### A table of minimum direct gaps for crystals that contain oxygen

The minimum direct gaps of 10 crystals that contain oxygen were calculated with HSE06@PBE in GPAW, and the results are collected in the following table. The crystal structures used here had been relaxed beforehand with another method, PBEsol. Note that the column for the mean atomic mass comes from the formula alone and not from the calculations.

```
crystal,structure,mean atomic mass (u),minimum direct gap (eV)
Li3OF,Pm-3m,11.2,7.3
SiO2,I-42d,20.0,7.6
ZnN2O6,Pa-3,21.0,5.6
Si3SnO8,P-4,27.6,5.8
Zr2SiGeO8,I-4,34.3,6.4
GeSnO4,P-42_1m,42.6,2.8
In2O3,Ia-3,55.5,2.6
YTaO4,P2_1/c,55.6,4.7
LiTa2AgO6,R32,57.3,3.9
LaInO3,cubic perovskite,60.3,5.0
```

Broadly speaking, the crystals with a higher mean atomic mass are those with a smaller minimum direct gap, though the link is a tendency rather than a rule. A case that runs against it is LaInO3, whose mean atomic mass of 60.3 u exceeds the 42.6 u of GeSnO4, while its minimum direct gap of 5.0 eV is larger than the value for GeSnO4, 2.8 eV. Compare In2O3 and YTaO4. Their mean atomic mass is almost equal (55.5 u and 55.6 u), while the minimum direct gap is 2.6 eV for the first and 4.7 eV for the second.